### Computed band gaps of selected crystals that contain indium

The band gaps given here for 15 crystals that contain indium are calculated values (SCAN, GPAW 26.7.0). Structural relaxation was carried out beforehand with PBEsol. Unlike the other columns, the mean atomic mass was derived from the formula.

\begin{tabular}{lrrr}
\hline
crystal & structure & mean atomic mass (u) & band gap (eV) \\
\hline
Sc2GaInO6 & Cm & 37.04 & 3.36 \\
GaInF6 & R-3 & 37.32 & 5.34 \\
AlGa2InO6 & R3 & 37.72 & 3.27 \\
ScGa2InO6 & R3 & 39.52 & 3.38 \\
K2InAgF6 & Fm-3m & 41.49 & 1.87 \\
Li3In2 & R-3m & 50.09 & 0.00 \\
AlGaIn2S6 & Cm & 51.87 & 1.39 \\
GaInN2 & P3m1 & 53.14 & 0.62 \\
Al5Ga2InAs6N2 & Pm & 54.17 & 0.00 \\
AlInAsP & R3m & 61.92 & 1.21 \\
Lu2GaInO6 & R3 & 63.05 & 3.23 \\
AlGaInAs3 & Imm2 & 72.72 & 0.84 \\
Ga3In3As4P2 & Cm & 76.27 & 0.27 \\
InAs & wurtzite & 94.87 & 0.00 \\
YInAu2 & Heusler & 149.42 & 0.00 \\
\hline
\end{tabular}

With some exceptions, the crystals with a higher mean atomic mass are those with a smaller band gap. One deviation concerns Lu2GaInO6 and Li3In2: with 63.05 u against 50.09 u, Lu2GaInO6 has the higher mean atomic mass, yet its band gap, 3.23 eV, is larger than the 0.00 eV of Li3In2.